**Calculated maximum atomic spin moment and maximum gap near the Fermi level of selenium-doped crystals**

In the following table, 8 selenium-doped crystals are compared by their maximum atomic spin moment and maximum gap near the Fermi level, as calculated with LDA in CP2K 2026.2. Structural relaxation preceded the calculations and was carried out with r2SCAN.

```
crystal   crystal structure                      defect  max. spin moment of an atom (μB)  max. gap near the Fermi level (eV)
TlCl                   Cmcm  Se-doped, cell of 24 atoms                             0.516                                 1.7
KBr               CsCl type  Se-doped, cell of 32 atoms                             0.817                                 2.9
MgCN2                  R-3m  Se-doped, cell of 64 atoms                             0.490                                 3.0
ScAlN2                 P3m1  Se-doped, cell of 36 atoms                             0.191                                 2.6
PbClF                P4/nmm  Se-doped, cell of 24 atoms                             0.806                                 2.1
K2BrClO6                R3m  Se-doped, cell of 40 atoms                             0.264                                 3.2
LaBr3                P6_3/m  Se-doped, cell of 24 atoms                             0.785                                 2.5
GaP                wurtzite  Se-doped, cell of 48 atoms                             0.288                                 0.6
```

Values of the maximum atomic spin moment extend from 0.817 μB in the case of Se-doped KBr to 0.191 μB in the case of Se-doped ScAlN2. The maximum gap near the Fermi level and the maximum atomic spin moment of these crystals show no evident connection.